Density and volume per atom of crystals of space group Pm-3m

For 10 crystals of space group Pm-3m, we calculated the density and volume per atom. The calculations used revPBE and were carried out in the unnamed plane-wave code.

```
crystal,density (g/cm³),volume per atom (Å³)
K,0.76,85.67
Cr,6.63,13.02
Ga,5.56,20.82
Na,0.90,42.35
Mg,1.43,28.32
Cu,7.35,14.35
Co,8.05,12.16
Cd,6.62,28.21
Ta,14.37,20.91
Os,18.71,16.88
```

In most cases, the crystals with the higher density show the smaller volume per atom. The tendency does not hold for Ta and Cr. Of the two, Ta has the higher density, at 14.37 g/cm³ compared with 6.63 g/cm³. But its volume per atom of 20.91 Å³ is larger than the 13.02 Å³ of Cr. Ta has more room per atom than Cr, yet it is the denser of the two. The reason is the mass of its atoms. They weigh 181 u on average, against 52 u for Cr. Density is mean atomic mass divided by volume per atom, so the heavier atoms more than make up for the extra room. With revPBE, crystals usually come out slightly too large. Their densities are then slightly too low.